### Net spin moment per atom and work function for films with (111) faces

The table lists net spin moment per atom and work function for 8 films with (111) faces, calculated with LDA in GPAW. All crystal structures come from a prior relaxation with PBEsol.

| crystal | crystal structure | film | net moment per atom (μB) | work function (eV) |
|---|---|---|---|---|
| Co2Pd3(111) | – | 11 Å, Co at the surface | 0.98 | 5.1 |
| Ni2Pd3(111) | – | 11 Å, Ni at the surface | 0.50 | 5.2 |
| Co(111) | fcc | 18.0 Å | 1.59 | 5.4 |
| Mo3S2O4(111) | – | 8 Å, S at the surface | 0.18 | 5.7 |
| Ni(111) | fcc | 18.0 Å | 0.62 | 5.5 |
| FeCo3(111) | Cu3Au type | 4.0 Å | 1.88 | 3.9 |
| MnBe3(111) | Cu3Au type | 7.4 Å | 0.00 | 5.2 |
| VCo2Si3(111) | – | 12 Å, V at the surface | 0.00 | 3.7 |

Mean net spin moment per atom: 1.11 μB for the 4 crystals that contain cobalt, 0.33 μB for the rest. The data show no clear dependence of net spin moment per atom on work function.